**Table of density, band gap and density of states near the Fermi level for crystals that contain magnesium**

The density, band gap and density of states near the Fermi level given here for 10 crystals that contain magnesium come from r2SCAN+rVV10 calculations in VASP.

| crystal | structure | density (g/cm³) | band gap (eV) | DOS within 0.2 eV of the Fermi level (states/eV per atom) |
|---|---|---|---|---|
| La2MgBiO6 | R-3 | 7.22 | 0.0 | 0.4 |
| Lu2MgGa | Heusler | 8.28 | 0.0 | 0.5 |
| MgPbS2 | P-6m2 | 4.14 | 0.0 | 0.1 |
| Lu2MgIn | Heusler | 8.31 | 0.0 | 0.6 |
| NaMg2As2 | R-3m | 3.20 | 0.0 | 0.3 |
| Lu2MgTa | Heusler | 10.01 | 0.0 | 2.3 |
| MgPd | CsCl type | 6.98 | 0.0 | 0.4 |
| Lu2MgAl | Heusler | 7.29 | 0.0 | 0.5 |
| BaMgAl3 | I-4m2 | 3.23 | 0.0 | 0.3 |
| MgSnSe2 | P4/mmm | 5.22 | 0.0 | 0.0 |

The density is highest for Lu2MgTa and lowest for NaMg2As2, at 10.01 g/cm³ and 3.20 g/cm³. The density mostly follows the density of states near the Fermi level, being higher in crystals whose density of states near the Fermi level is higher. Against this, NaMg2As2 has a higher density of states near the Fermi level than MgSnSe2 (0.3 states/eV per atom against 0.0 states/eV per atom) but a lower density (3.20 g/cm³ against 5.22 g/cm³).